Computed bulk modulus, mean nearest-neighbour distance, band gap and shear modulus for crystals of three elements

The bulk modulus, mean nearest-neighbour distance, band gap and shear modulus in this table came from MS2 calculations run in VASP, one for each of the 10 crystals of three elements.

| crystal | structure | bulk modulus (GPa) | mean nearest-neighbour distance (Å) | band gap (eV) | shear modulus (GPa) |
|---|---|---|---|---|---|
| CsGeCl3 | cubic perovskite | 24 | 2.850 | 1.0 | 12.26 |
| ScIn3N4 | Pm-3m | 185 | 2.310 | 0.2 | 108.50 |
| Ca3GeAs | Pm-3m | 34 | 2.962 | 0.0 | 21.57 |
| CsPbCl3 | cubic perovskite | 25 | 3.068 | 2.2 | 10.35 |
| CsCdCl3 | cubic perovskite | 34 | 2.851 | 2.2 | 16.19 |
| ZrPtSn | half-Heusler | 151 | 2.745 | 1.0 | 72.07 |
| ScInN2 | P4/mmm | 195 | 2.289 | 0.6 | 124.37 |
| Sc3InN4 | Pm-3m | 208 | 2.274 | 0.7 | 146.69 |
| ZrPdSn | half-Heusler | 132 | 2.738 | 0.5 | 63.29 |
| CsSnCl3 | cubic perovskite | 24 | 3.007 | 0.8 | 10.38 |

Looking down the shear modulus column, Sc3InN4 came out on top with 146.69 GPa, while CsPbCl3 was at the other end with 10.35 GPa. When we lined up shear modulus against bulk modulus, the crystals with a higher shear modulus mostly had a higher bulk modulus too, though not in every case. CsGeCl3 and CsPbCl3 were among the cases that broke the trend. With 12.26 GPa, CsGeCl3 had a shear modulus that was higher than the 10.35 GPa of CsPbCl3, and still its bulk modulus of 24 GPa was lower than the 25 GPa of CsPbCl3. We grouped together the 3 crystals that contain indium. Their shear modulus averaged 126.52 GPa, while the other crystals averaged 29.44 GPa. Down the group, CsGeCl3 12.26 GPa, CsSnCl3 10.38 GPa, CsPbCl3 10.35 GPa, each step gave a smaller value of shear modulus than the one before.